**Computed values of density of states near the Fermi level, net spin moment per atom and degree of spin polarisation near the Fermi level for crystals of four elements**

For 8 crystals of four elements, the density of states near the Fermi level, net spin moment per atom and degree of spin polarisation near the Fermi level were calculated with WC using SIESTA. The results are collected in the following table. The geometries were not relaxed in these calculations but taken from an earlier relaxation with PBEsol. The column for mean atomic mass requires no calculation of the kind described above. It is determined by the formula.

```
crystal             DOS within 0.2 eV of the Fermi level (states/eV per atom)  net moment per atom (μB)  degree of spin polarisation (%)  mean atomic mass (u)
FeCo2NiB2 (Fmm2)                                                        1.001                      0.69                             49.6                 42.34
RbZrFeAs2 (I-4m2)                                                       0.489                      0.60                             99.1                 76.48
FeCo2Ni2Pt3 (P4mm)                                                      1.218                      1.07                             58.5                109.54
LaFe2RuO6 (R3)                                                          0.495                      0.10                             85.0                 44.77
La2NiSiO6 (P4/mmm)                                                      0.162                      0.06                             49.8                 46.06
La2CoSiO6 (P4/mmm)                                                      0.264                      0.17                             68.8                 46.08
MnAlFeAs (P2_1)                                                         0.582                      0.78                             58.9                 53.17
LaCrAsO (P4/nmm)                                                        0.325                      0.60                             35.9                 70.46
```

A larger net spin moment per atom generally goes together with a higher density of states near the Fermi level in this table. LaCrAsO and LaFe2RuO6 run against this tendency. LaCrAsO has the larger net spin moment per atom of the two (0.60 μB against 0.10 μB), yet its density of states near the Fermi level is lower (0.325 states/eV per atom against 0.495 states/eV per atom).

The density of states near the Fermi level ranges from 0.162 states/eV per atom for La2NiSiO6 to 1.218 states/eV per atom for FeCo2Ni2Pt3. For the 4 entries that contain lanthanum, the density of states near the Fermi level averages 0.311 states/eV per atom. The remaining entries average 0.823 states/eV per atom.

The calculations say nothing about whether all of these crystals can be made. Some of them have not been made and exist only as proposals.